Table of lattice parameter a, density and lattice parameter b for crystals of space group C222 that contain cobalt

The following table gives calculated values of lattice parameter a, density and lattice parameter b for 8 crystals of space group C222 that contain cobalt. All calculations used r2SCAN and were run in VASP 6.6.1.

```json
[
  {"crystal": "CoAgSn8", "a (Å)": 6.47, "density (g/cm³)": 7.775, "b (Å)": 11.4697},
  {"crystal": "CoAuSn8", "a (Å)": 6.44, "density (g/cm³)": 8.479, "b (Å)": 11.4052},
  {"crystal": "CoNiSn8", "a (Å)": 6.25, "density (g/cm³)": 7.792, "b (Å)": 11.8550},
  {"crystal": "Zr2CoNi3Si4", "a (Å)": 5.31, "density (g/cm³)": 6.492, "b (Å)": 9.6187},
  {"crystal": "Hf2CoNi3Si4", "a (Å)": 5.27, "density (g/cm³)": 8.796, "b (Å)": 9.5836},
  {"crystal": "Y2FeCo3B4", "a (Å)": 5.05, "density (g/cm³)": 6.339, "b (Å)": 9.3193},
  {"crystal": "Al8CoCu3", "a (Å)": 4.75, "density (g/cm³)": 4.575, "b (Å)": 8.3757},
  {"crystal": "Ti2TaCo6", "a (Å)": 4.40, "density (g/cm³)": 9.254, "b (Å)": 7.9817}
]
```

Crystals with a larger lattice parameter a tend to have a larger lattice parameter b as well. The trend does not hold for every pair. CoAgSn8 has the larger lattice parameter a (6.47 Å against 6.25 Å), yet its lattice parameter b is smaller than that of CoNiSn8 (11.4697 Å against 11.8550 Å). For the 3 entries that contain tin, the lattice parameter a averages 6.39 Å. For all other entries it averages 4.96 Å.